A table of maximum atomic spin moments for crystals that contain phosphorus

Using VASP 6.6.1 with PBEsol+U, the maximum atomic spin moments were calculated for 8 crystals that contain phosphorus, and the table below gives the values. Structural relaxation had already been done with PBEsol, and the calculations use those structures. The mean atomic mass follows from the chemical formula alone and is not a result of the calculations.

```
crystal     structure  max. spin moment of an atom (μB)  mean atomic mass (u)
Mn2P2O7          C2/m                               4.7                 25.80
VMn2PO7            Cm                               4.5                 27.62
Fe2PO5       I4_1/amd                               4.0                 27.83
Li2FeP2S6        P312                               3.7                 29.46
Fe2PS5           Imma                               3.2                 37.87
BaFe2P2Br2       C2/m                               2.6                 67.25
BaFe2P2Cl2       C2/m                               2.6                 54.55
V2AsPO8           I-4                               1.9                 27.98
```

Among these crystals, the largest maximum atomic spin moment belongs to Mn2P2O7 (4.7 μB) and the smallest maximum atomic spin moment to V2AsPO8 (1.9 μB). In most cases, a crystal with a larger maximum atomic spin moment has a lower mean atomic mass. Against this trend, Fe2PS5 has a larger maximum atomic spin moment than V2AsPO8 (3.2 μB and 1.9 μB), but a mean atomic mass that is higher, 37.87 u as opposed to 27.98 u.